The table below lists the defect formation energy and maximum gap near the Fermi level of 14 point defects in crystals that contain tellurium, all calculated with PBEsol in VASP.

| crystal | crystal structure | defect | defect formation energy (eV) | max. gap near the Fermi level (eV) |
|---|---|---|---|---|
| GeTe | R3m | Ge-on-Te antisite, +1.6% biaxial strain in the (0001) plane, cell of 32 atoms | 1.4 | 0.28 |
| MgZn3Te4 | I-42m | Zn interstitial, cell of 33 atoms | 1.8 | 0.33 |
| Cd3TeSeS | P3m1 | S vacancy, cell of 23 atoms | 2.7 | 0.33 |
| HfTeSe | – | Te vacancy, sheet, cell of 35 atoms | 2.2 | 0.35 |
| In2HgTe4 | I-4 | H interstitial, cell of 36 atoms | 1.3 | 0.44 |
| Cd5Te2SeS2 | R3m | S vacancy (site 2 of 2), cell of 29 atoms | 2.7 | 0.47 |
| MgHgTeSe | P3m1 | Se vacancy, cell of 35 atoms | 2.3 | 0.49 |
| GaTe | – | Ga vacancy (site 3 of 3), sheet, cell of 35 atoms | 2.1 | 0.54 |
| SbAsTe2S | – | S-on-As antisite, sheet, cell of 35 atoms | 1.0 | 0.58 |
| Zn3Te2Se | P3m1 | Te-on-Se antisite (site 2 of 2), cell of 36 atoms | 0.4 | 0.74 |
| Zn2BeHgTe4 | Pm | Be vacancy, cell of 31 atoms | 1.5 | 0.88 |
| Sb2Te2S | – | Sb vacancy (3-fold site), sheet, cell of 34 atoms | 1.4 | 0.90 |
| Cd3Te2Se | I-4m2 | Se vacancy, cell of 29 atoms | 2.7 | 0.97 |
| Ga2TeS2 | I4_1md | Cu interstitial, cell of 31 atoms | 1.3 | 1.51 |

The defect formation energy does not follow the maximum gap near the Fermi level in any recognisable way in this set. The defect energies are for neutral defects, with atoms exchanged with the pure elements.